**Results for crystals that contain zirconium: volume per atom, formation energy and density**

For 10 crystals that contain zirconium, the volume per atom, formation energy and density were calculated with r2SCAN. The calculations were performed with the unnamed plane-wave code, and the results are collected in the table.

\begin{tabular}{lrrrr}
\hline
crystal & structure & volume per atom (Å³) & formation energy (eV/atom) & density (g/cm³) \\
\hline
ZrHfTi2Si3Ge & Pm & 16.4 & -0.798 & 6.62 \\
Zr4W3MoSi8 & Pm & 15.8 & -0.421 & 8.11 \\
Zr3WO8 & P1 & 11.4 & -3.183 & 7.09 \\
ZrHfSiN3 & I4mm & 10.7 & -1.144 & 8.75 \\
ZrPtSi & Pnma & 16.4 & -1.241 & 10.64 \\
ZrNb3O8 & Cmmm & 12.1 & -2.936 & 5.68 \\
ZrZnCu2Se4 & I-4 & 23.1 & -0.767 & 5.39 \\
ZrWSiGe & Pmm2 & 17.0 & -0.157 & 9.20 \\
ZrHf2SiO8 & Pmm2 & 10.7 & -3.201 & 7.83 \\
Zr2Ni2PtRuSi4 & C222 & 14.6 & -0.865 & 8.05 \\
\hline
\end{tabular}

With 10.64 g/cm³, ZrPtSi has the highest density of all crystals in the table, whereas the density of ZrZnCu2Se4 is lowest, at 5.39 g/cm³. No clear relation between the density and the formation energy is apparent in this table. The mean density amounts to 8.46 g/cm³ for the 7 crystals that contain silicon and to 6.05 g/cm³ for all other crystals in the table.